## Ionisation energy and electron affinity for a set of films that contain oxygen

Below are the ionisation energy and electron affinity of 14 films that contain oxygen. They come from LDA calculations in VASP 6.6.1. All geometries had been optimized with PBEsol before this work.

```
crystal,crystal structure,film,ionisation energy (eV),electron affinity (eV)
TiO2(010),Pbca,4.6 Å,8.4,5.10
ZrTiO4(100),C2/m,6.1 Å,7.9,4.40
ZrO2(100),Pca2_1,10.5 Å,7.6,4.19
LiBiO3(11-20),R-3c,10.8 Å,7.6,7.46
HfSiO4(010),Cmmm,13.0 Å,7.5,6.12
GeSnO4(010),Cmmm,9.8 Å,7.5,6.56
MgSnO3(11-20),R-3,5.3 Å,7.2,5.17
LiNbO3(0001),R-3,14.2 Å,7.1,3.12
Al2O3(0001),R-3c,8.7 Å,7.0,2.17
Ta2O5(010),Cmmm,6.5 Å,5.9,4.12
Cu2O(111),Pn-3m,9.7 Å,5.2,4.62
HfO2(100),P4_2/nmc,5.3 Å,5.0,2.48
NaScO2(11-20),R-3m,9.4 Å,4.9,1.76
K2PdO2(010),Immm,5.3 Å,1.9,1.77
```

A trend links the two properties. When the ionisation energy is higher, the electron affinity is usually larger as well. Compare ZrTiO4(100) with HfSiO4(010). The ionisation energy of ZrTiO4(100) is higher, at 7.9 eV against 7.5 eV. But its electron affinity is smaller, at 4.40 eV against 6.12 eV.